### The formation energy and volume per atom of crystals of space group I4/mmm that contain titanium

The table below lists the formation energy and volume per atom of 15 crystals of space group I4/mmm that contain titanium, all calculated with PET-OMAD-S in UPET 0.3.1.

```
crystal,formation energy (eV/atom),volume per atom (Å³)
Ti3Nb,0.0664,16.75
ZrTi2,0.0636,18.49
TiAl4Cu,-0.0010,18.16
Ti2Mo,-0.0649,15.89
Ti4AlCu3,-0.1320,14.16
TiBe12,-0.1513,8.50
TiMo2,-0.1720,15.34
Ti2In,-0.1831,18.14
Ti2CdSi,-0.3162,15.88
Ti6Ta5NbAl12,-0.3202,16.07
Ti2Pd,-0.4687,15.53
TiTa3C4,-0.8035,10.69
HfTi2C3,-0.9043,10.80
TiTa2N3,-1.4047,10.18
ZrTi2N3,-1.9083,10.25
```

Of all the crystals here, Ti3Nb has the highest formation energy, at 0.0664 eV/atom, and ZrTi2N3 the lowest formation energy, at −1.9083 eV/atom. Where the formation energy is higher, the volume per atom is usually larger as well. One pair that breaks the pattern is Ti4AlCu3 and Ti6Ta5NbAl12. Although Ti4AlCu3 has a higher formation energy (−0.1320 eV/atom, compared with −0.3202 eV/atom for Ti6Ta5NbAl12), its volume per atom is smaller (14.16 Å³, compared with 16.07 Å³).